We compute the volume per atom and density of 19 crystals of space group P4/mmm with SevenNet-0, using SevenNet 0.13.0, and collect the results in the table below.

```json
[
  {"crystal": "Al2SbP", "volume per atom (Å³)": 20.143, "density (g/cm³)": 4.260},
  {"crystal": "SrPbO2", "volume per atom (Å³)": 18.038, "density (g/cm³)": 7.522},
  {"crystal": "TiGa", "volume per atom (Å³)": 15.706, "density (g/cm³)": 6.216},
  {"crystal": "Al2PdPt", "volume per atom (Å³)": 14.717, "density (g/cm³)": 10.027},
  {"crystal": "FePt3", "volume per atom (Å³)": 14.622, "density (g/cm³)": 18.202},
  {"crystal": "VPb2BiO6", "volume per atom (Å³)": 14.592, "density (g/cm³)": 8.766},
  {"crystal": "NbInPb2O6", "volume per atom (Å³)": 14.419, "density (g/cm³)": 8.270},
  {"crystal": "Zr2CuSbO6", "volume per atom (Å³)": 13.929, "density (g/cm³)": 5.529},
  {"crystal": "Zr2AuSbO6", "volume per atom (Å³)": 13.903, "density (g/cm³)": 7.133},
  {"crystal": "LiHf2AlO6", "volume per atom (Å³)": 13.105, "density (g/cm³)": 6.170},
  {"crystal": "Ca2ZrTiO6", "volume per atom (Å³)": 13.083, "density (g/cm³)": 4.001},
  {"crystal": "Ba2TiVO6", "volume per atom (Å³)": 13.023, "density (g/cm³)": 5.986},
  {"crystal": "SrSc2ZrO6", "volume per atom (Å³)": 12.942, "density (g/cm³)": 4.680},
  {"crystal": "La2ScAlO6", "volume per atom (Å³)": 12.296, "density (g/cm³)": 6.019},
  {"crystal": "ZnNi", "volume per atom (Å³)": 12.066, "density (g/cm³)": 8.537},
  {"crystal": "TiTaCo6", "volume per atom (Å³)": 11.825, "density (g/cm³)": 10.223},
  {"crystal": "Fe13Co3", "volume per atom (Å³)": 11.681, "density (g/cm³)": 8.021},
  {"crystal": "FeNi2Ge", "volume per atom (Å³)": 11.674, "density (g/cm³)": 8.743},
  {"crystal": "MnFeNi6", "volume per atom (Å³)": 11.156, "density (g/cm³)": 8.614}
]
```

In this set, the density does not follow the volume per atom in any evident way. We obtain the density by dividing the mean atomic mass (in u) by the volume per atom (in Å³) and multiplying the result by 1.6605 to convert to g/cm³. Although the volume per atom of Al2PdPt (14.717 Å³) is close to that of FePt3 (14.622 Å³), their density differs clearly, at 10.027 g/cm³ and 18.202 g/cm³.